# Table of defect formation energy and density of states near the Fermi level for point defects in crystals that contain titanium

The defect formation energy and density of states near the Fermi level reported here for 21 point defects in crystals that contain titanium are calculated values. I obtained them with PBEsol, as implemented in VASP 6.6.1, and list them in the table.

| crystal | crystal structure | defect | defect formation energy (eV) | DOS within 0.4 eV of the Fermi level (states/eV per atom) |
|---|---|---|---|---|
| TiTa2NbCo8 | P3m1 | Ta vacancy (next to 12 Co, 3 Nb and 1 Ti), cell of 35 atoms | 2.55 | 1.376 |
| HfTi3N4 | P4/mmm | Ti vacancy (site 1 of 2), cell of 31 atoms | 3.28 | 0.366 |
| TiWO4 | Pnc2 | Ti-on-W antisite, cell of 24 atoms | -4.05 | 0.487 |
| Ti5Ge3 | P6_3/mcm | Ge-on-Ti antisite (8-fold site), cell of 32 atoms | 4.05 | 0.743 |
| ZrTi5N6 | C2/m | Ti vacancy (site 2 of 3), cell of 35 atoms | 3.98 | 0.355 |
| Ti2TaWN2 | P4mm | W-on-Ti antisite (site 1 of 2), cell of 24 atoms | 0.01 | 0.695 |
| Ti3Pd3Pt2Si8 | Pm | Pt-on-Pd antisite (6-fold site), cell of 32 atoms | -0.31 | 0.463 |
| Ti2AlC | P6_3/mmc | Ti vacancy, cell of 31 atoms | 5.88 | 0.540 |
| TiNbAlC | P-3m1 | C vacancy (next to 6 Ti), cell of 31 atoms | 3.12 | 0.443 |
| ZrHfTiN3 | Imm2 | Zr-on-Hf antisite, cell of 30 atoms | 0.13 | 0.387 |
| Ti2NbAl12Mo | Pmmm | Al vacancy (site 3 of 6), cell of 31 atoms | 2.37 | 0.397 |
| HfTiCN | R3m | Hf-on-Ti antisite, cell of 28 atoms | -0.14 | 0.278 |
| Hf3TiC4 | Pmmm | Ti-on-Hf antisite (site 2 of 2), cell of 32 atoms | 0.43 | 0.154 |
| ZrTiH2 | Pmmm | Zr-on-Ti antisite, cell of 32 atoms | -0.06 | 0.597 |
| YTiGe | P4/nmm | H interstitial, cell of 25 atoms | -0.91 | 0.986 |
| Ti4NbN5 | C2/m | B interstitial, cell of 31 atoms | 4.29 | 0.392 |
| Hf2TiC3 | I4/mmm | H interstitial, cell of 31 atoms | 0.51 | 0.164 |
| TiTaNbC3 | P3m1 | Ta vacancy, cell of 23 atoms | 5.99 | 0.286 |
| ZrTiN2 | R-3m | Ti vacancy, cell of 27 atoms | 3.49 | 0.282 |
| TiMoN2 | C2/m | N vacancy (next to 2 Mo and 4 Ti), cell of 31 atoms | 3.42 | 0.411 |
| Ti2C | Fd-3m | H interstitial, cell of 25 atoms | -1.13 | 0.502 |

I find the highest density of states near the Fermi level for the Ta vacancy in TiTa2NbCo8 (1.376 states/eV per atom) and the lowest density of states near the Fermi level for the Ti-on-Hf antisite in Hf3TiC4 (0.154 states/eV per atom). Across this set, the density of states near the Fermi level does not follow the defect formation energy in any clear way. The mean density of states near the Fermi level is 0.786 states/eV per atom among the 3 crystals that contain tantalum and 0.442 states/eV per atom among those that do not. All defects are neutral, and their energies refer to atoms exchanged with the pure elements.